The table lists the change in volume per atom, density of states near the Fermi level and distance to the site's neighbours of 19 point defects in crystals that contain germanium, all calculated with LDA in CP2K.

| crystal | crystal structure | defect | change in volume (%) | DOS within 0.4 eV of the Fermi level (states/eV per atom) | mean distance to neighbours (Å) |
|---|---|---|---|---|---|
| Si3Ge2Sn2C3 | P3m1 | P-doped, cell of 30 atoms | 3.81 | 0.10 | 2.212 |
| Si3Ge3SnC | Pm | 16.7% As | 0.42 | 0.16 | 2.470 |
| Ti3GeC2 | P6_3/mmc | 8.33% B | 0.68 | 0.28 | 2.154 |
| Si4GeSn3 | P-43m | Bi-doped, cell of 32 atoms | 2.39 | 0.13 | 2.702 |
| SiGe2Sn | R3m | 25% C | −13.22 | 0.09 | 2.213 |
| Si5Ge2SnC2 | R3m | 25% B | 1.15 | 0.21 | 2.065 |
| Si3GeC2 | I-4m2 | As-doped, cell of 30 atoms | 0.58 | 0.16 | 2.298 |
| Si2GeSnC2 | P3m1 | B-doped, cell of 24 atoms | 1.30 | 0.09 | 2.107 |
| SiGe2Pb | P-4m2 | As-doped, cell of 32 atoms | 0.46 | 0.15 | 2.575 |
| GeSn | Pm | 6.25% P | −0.23 | 0.11 | 2.531 |
| Si3Ge2C | P3m1 | 25% P | −3.49 | 0.24 | 2.258 |
| Si4GeC | P3m1 | As-doped, cell of 24 atoms | 1.08 | 0.13 | 2.339 |
| Si4GeC3 | P-43m | 12.5% Ga | 1.33 | 0.20 | 2.106 |
| Si3Ge2SnC2 | Pmm2 | 25% Bi, +3% biaxial strain in the (001) plane | 4.22 | 0.22 | 2.700 |
| Si2GeC | Cmm2 | 25% As | −0.50 | 0.14 | 2.345 |
| Si7Ge3C4 | R3m | 8.33% P | 3.99 | 0.21 | 2.265 |
| Ge4Sn | R3m | As-doped, cell of 30 atoms | −0.64 | 0.13 | 2.473 |
| Si4Ge3Sn | P3m1 | 25% Al | 3.38 | 0.23 | 2.448 |
| Ni3Ge | Cu3Au type | 25% Ga | 0.21 | 0.82 | 2.469 |

No crystal in the table exceeds Bi-doped Si4GeSn3 in distance to the site's neighbours (2.702 Å), and none falls below Si5Ge2SnC2 with 25% B (2.065 Å). Ordering the crystals by distance to the site's neighbours does not bring the change in volume per atom into any recognisable order. Averaged over the 12 crystals that contain carbon, the distance to the site's neighbours is 2.277 Å, against 2.487 Å for the others.